Results for crystals of space group Imma: lattice parameter a and formation energy

PBE+U calculations in VASP gave the lattice parameter a and formation energy listed here for 18 crystals of space group Imma.

```
crystal	a (Å)	formation energy (eV/atom)
GaTl2NiF7	7.73	-2.47
InNiCu2F7	7.69	-2.02
FeNiAu2F7	7.66	-1.75
KInCoF6	7.46	-2.74
CsGaFeF6	7.40	-2.93
MgCrAu2F7	7.38	-2.33
CsCoNiF6	7.35	-2.51
MgNiAg2F7	7.27	-2.29
KVZnF6	7.27	-3.01
KZnFeF6	7.25	-2.76
CsLiVF6	7.20	-3.09
Na2MgMnF7	7.19	-3.18
Ni2AgAuF7	7.17	-1.75
Zn2FeAgF7	7.13	-2.30
RbMnPdF5	6.52	-2.49
KMnPtF5	6.46	-2.40
MgMnSnO4	6.20	-2.39
AlFeNiO4	5.82	-2.16
```

The largest lattice parameter a was found for GaTl2NiF7, at 7.73 Å. The smallest lattice parameter a was that of AlFeNiO4, at 5.82 Å. Sorting by lattice parameter a gave no clear order in formation energy. The lattice parameter a was almost equal for MgNiAg2F7 and CsLiVF6, at 7.27 Å and 7.20 Å, while the formation energy differed clearly, at −2.29 eV/atom and −3.09 eV/atom.